### Calculated change in volume per atom and distance to the site's neighbours of point defects in crystals that contain oxygen

The table lists the change in volume per atom and distance to the site's neighbours of 11 point defects in crystals that contain oxygen, which we calculate with SevenNet-0 in SevenNet 0.13.0.

| crystal | crystal structure | defect | change in volume (%) | mean distance to neighbours (Å) |
|---|---|---|---|---|
| LuYO2F2 | R3m | Cl-doped, cell of 24 atoms | 12.64 | 2.919 |
| Y2Ti2O7 | Fd-3m | P-doped, cell of 44 atoms | 5.42 | 2.385 |
| TiAlO3 | R-3 | Sn-doped, cell of 40 atoms | 2.49 | 2.337 |
| Cd2Ag3BiO6 | C2/m | H-doped, cell of 36 atoms | 0.08 | 2.257 |
| Ba2ZrSnO6 | P4/mmm | Bi-doped, cell of 40 atoms | 2.22 | 2.209 |
| Mg2ZnO3 | P-3m1 | 16.7% N | 0.91 | 2.114 |
| In2SiGeO7 | Cm | F-doped, cell of 33 atoms | 2.09 | 2.065 |
| Li2NbOsO6 | R-3 | Sb-doped, cell of 40 atoms | −0.11 | 2.037 |
| PtO | P4_2/mmc | Cu-doped, cell of 32 atoms | −1.08 | 2.035 |
| ZrTi3O8 | C222 | 16.7% Ta | 2.16 | 1.998 |
| CsGaRe2O6 | P4/mmm | 16.7% N | 0.65 | 1.903 |

Of all crystals listed, Cl-doped LuYO2F2 shows the largest distance to the site's neighbours, at 2.919 Å, while CsGaRe2O6 with 16.7% N shows the smallest, at 1.903 Å. In most cases, the crystal with the larger change in volume per atom also has the larger distance to the site's neighbours. The tendency does not hold for ZrTi3O8 with 16.7% Ta and H-doped Cd2Ag3BiO6. With a change in volume per atom of 2.16 %, ZrTi3O8 with 16.7% Ta exceeds H-doped Cd2Ag3BiO6 (0.08 %) in this respect, but its distance to the site's neighbours of 1.998 Å is smaller than that of H-doped Cd2Ag3BiO6, which is 2.257 Å.